This table gives the formation energy and maximum atomic spin moment of 15 crystals that contain silicon as calculated with PBE+U in VASP 6.6.1. Unlike the other columns, the mean atomic mass needs no calculation. It is fixed by the chemical formula.

```
crystal               formation energy (eV/atom)  mean atomic mass (u)  max. spin moment of an atom (μB)
Eu2AuPd3Si4 (P-4m2)                       -0.701                 93.25                              6.69
Gd3Ni6Si2 (Im-3m)                         -0.589                 80.01                              6.92
Eu6Zn15Al8Si (Fm-3m)                      -0.158                 71.21                              6.71
Eu6Ni16Si7 (Fm-3m)                        -0.361                 70.60                              6.74
GdCoSi2Ge (Cmmm)                          -0.568                 69.00                              6.91
Ba4EuAl2Si7 (C2/m)                        -0.404                 67.99                              6.74
EuMn6SiGe5 (Cmcm)                         -0.221                 67.14                              6.71
GdFe10Si2 (Immm)                          -0.235                 59.37                              7.04
Eu3Rh4Si16 (I4/mmm)                       -0.396                 57.26                              6.71
La2Cr2SiO9 (C2/m)                         -3.023                 39.56                              2.47
EuSi4Ge2C8 (Imm2)                          0.347                 33.71                              6.69
K2Ni2Si2O7 (P-31m)                        -2.348                 27.98                              1.81
Ca8MnSi2O14 (C2)                          -3.232                 26.23                              3.04
NaCrSi3O8 (Pc)                            -2.886                 22.09                              2.88
LiMnSi2O6 (C2/c)                          -2.815                 21.40                              3.88
```

In the maximum atomic spin moment column, the top value is found for GdFe10Si2 and the bottom value for K2Ni2Si2O7, 7.04 μB and 1.81 μB respectively. The maximum atomic spin moment and the mean atomic mass move mostly in the same direction: a larger maximum atomic spin moment usually goes with a higher mean atomic mass.

Compare GdFe10Si2 with Eu2AuPd3Si4: although GdFe10Si2 has the larger maximum atomic spin moment, 7.04 μB as opposed to 6.69 μB, its mean atomic mass (59.37 u) is lower than that of Eu2AuPd3Si4 (93.25 u). Close agreement in maximum atomic spin moment between Eu6Zn15Al8Si and EuSi4Ge2C8, at 6.71 μB and 6.69 μB, is not matched in mean atomic mass, which comes to 71.21 u and 33.71 u respectively.